Collected below are the band gaps of 9 crystals that contain barium, obtained from HSEsol calculations carried out with VASP. For the structures themselves, a prior relaxation with PBEsol was used. The column for mean atomic mass stands apart from the others, being derived from the formula rather than calculated.

```
crystal,band gap (eV),mean atomic mass (u)
BaSrZr2O6 (Pmm2),4.73,50
Ba6GeSnO2 (Fm-3m),0.00,105
Ba2AuClO2 (R-3m),3.46,90
Ba3CaNb2O9 (P6_3/mmc),4.72,52
BaRuO3 (cubic perovskite),0.00,57
Ba2HfTiO6 (P4/mmm),3.75,60
BaSc2HfO6 (Pmc2_1),5.13,50
BaSn2PbO6 (P4/mmm),2.67,68
Ba2ScNbO6 (Fm-3m),4.22,51
```

Where the mean atomic mass is higher, the band gap is usually smaller. Counter to this trend, the mean atomic mass of Ba2AuClO2 (90 u) is higher than that of BaRuO3 (57 u), and yet the band gap of Ba2AuClO2 (3.46 eV) is larger than that of BaRuO3 (0.00 eV).